# A comparison of elastic constant C44, elastic constant C13 and transverse speed of sound among crystals of space group P6_3/mmc

The following table summarises calculated elastic constant C44, elastic constant C13 and transverse speed of sound for 15 crystals of space group P6_3/mmc, obtained with PBEsol in the unnamed plane-wave code.

```
crystal	C44 (GPa)	C13 (GPa)	transverse speed of sound (km/s)
ThPt3	28.11	153.61	1.6
ZrHfN2	190.60	151.94	4.2
LuTaN2	201.90	147.93	3.7
YNbN2	177.51	137.33	4.8
Ta2Al3Rh	115.47	127.72	3.3
Ti3InN2	119.39	113.19	4.3
Hf2InN	103.00	106.62	2.8
Hf2AlN	129.99	102.41	3.3
MnAl2Si	85.27	57.58	4.6
ScInCu	49.79	57.44	2.6
MgCuP	16.66	44.57	2.7
SrPdP	33.33	41.20	2.4
Pb3BPO3	16.03	29.49	1.7
Li2AuP	23.14	17.67	2.2
Rb3W2Cl9	6.42	7.78	1.3
```

The elastic constant C44 and the transverse speed of sound broadly rise together. Where the elastic constant C44 is higher, the transverse speed of sound is usually higher too. Comparing Hf2AlN with MnAl2Si shows a departure from the tendency: Hf2AlN has the higher elastic constant C44 (129.99 GPa versus 85.27 GPa) but the lower transverse speed of sound (3.3 km/s versus 4.6 km/s).

Likewise, ThPt3 does not follow the tendency when set beside MgCuP. Its elastic constant C44 of 28.11 GPa is higher than the 16.66 GPa of MgCuP, while its transverse speed of sound, at 1.6 km/s, is lower than the 2.7 km/s of MgCuP. The transverse speed of sound ranges from 1.3 km/s for Rb3W2Cl9 to 4.8 km/s for YNbN2. The 6 crystals that contain nitrogen have a mean transverse speed of sound of 3.9 km/s, while the mean for the remaining crystals is 2.5 km/s.